Here we collect the volume per atom and lattice thermal conductivity at 300 K of 12 crystals of three elements. Every value was calculated with PET-MAD-S 1.6, using UPET.

```
crystal	volume per atom (Å³)	lattice thermal conductivity at 300 K (W/(m K))
Cd2HgS3 (I-4m2)	25.65	1
KZnP (P-6m2)	24.06	8
SrCaS2 (P4/mmm)	25.54	10
GeSnO4 (Pmmm)	10.78	16
MgZnS2 (P-4m2)	21.07	22
CaBe2As2 (P-3m1)	17.68	24
Mg2PN3 (Cmc2_1)	10.79	25
MgZnO2 (Pmc2_1)	11.80	32
GaSiP (R3m)	20.22	51
GaBAs2 (P-4m2)	17.91	64
AlB3N4 (P-43m)	6.97	150
AlB3N4 (P3m1)	7.02	157
```

Looking down the lattice thermal conductivity at 300 K column, the largest value belongs to AlB3N4 (P3m1) (157 W/(m K)) and the smallest to Cd2HgS3 (1 W/(m K)). The lattice thermal conductivity at 300 K and the volume per atom mostly pull in opposite directions here: a higher lattice thermal conductivity at 300 K usually comes with a smaller volume per atom. Not all crystals follow this pattern. The lattice thermal conductivity at 300 K is higher for GaSiP (51 W/(m K)) than for GeSnO4 (16 W/(m K)), whereas the volume per atom of GaSiP (20.22 Å³) is larger than that of GeSnO4 (10.78 Å³). On average, the lattice thermal conductivity at 300 K is 124 W/(m K) for the 3 crystals that contain boron and 21 W/(m K) for the rest.